The following table covers 12 crystals of three elements. Their density and volume per atom are not measured values but results of PET-OMAD-S calculations that I carried out with UPET. The column of mean atomic masses is derived from the formulas alone.

| crystal | structure | density (g/cm³) | volume per atom (Å³) | mean atomic mass (u) |
|---|---|---|---|---|
| NiWMo2 | Cmm2 | 12.68 | 14.225 | 109 |
| MoSiC2 | P3m1 | 5.38 | 11.434 | 37 |
| LiAu2Sb2 | I4/mmm | 8.78 | 24.375 | 129 |
| TiWN | P3m1 | 11.44 | 11.893 | 82 |
| Ti2SiC | Pmc2_1 | 4.84 | 11.644 | 34 |
| CaAs2O6 | P-31m | 4.49 | 11.747 | 32 |
| Sc3InN4 | P4/mmm | 5.51 | 11.517 | 38 |
| Si3Ge3N8 | P-6 | 4.32 | 11.380 | 30 |
| GaAgTe2 | R3m | 5.86 | 30.652 | 108 |
| CuAgBr2 | R3m | 5.53 | 24.881 | 83 |
| TaW3O8 | Pmmm | 10.68 | 11.152 | 72 |
| Ge3SnC4 | R-3m | 6.01 | 13.280 | 48 |

The volume per atom ranges from 11.152 Å³ for TaW3O8 to 30.652 Å³ for GaAgTe2. As a tendency, the mean atomic mass and the volume per atom rise together: the crystals whose mean atomic mass is higher are mostly those whose volume per atom is larger.

TaW3O8 does not fit this tendency: its mean atomic mass is higher than that of CaAs2O6 (72 u against 32 u), yet its volume per atom is smaller (11.152 Å³ against 11.747 Å³). The mean atomic mass does not separate TiWN and CuAgBr2 (82 u against 83 u), but the volume per atom does, at 11.893 Å³ and 24.881 Å³.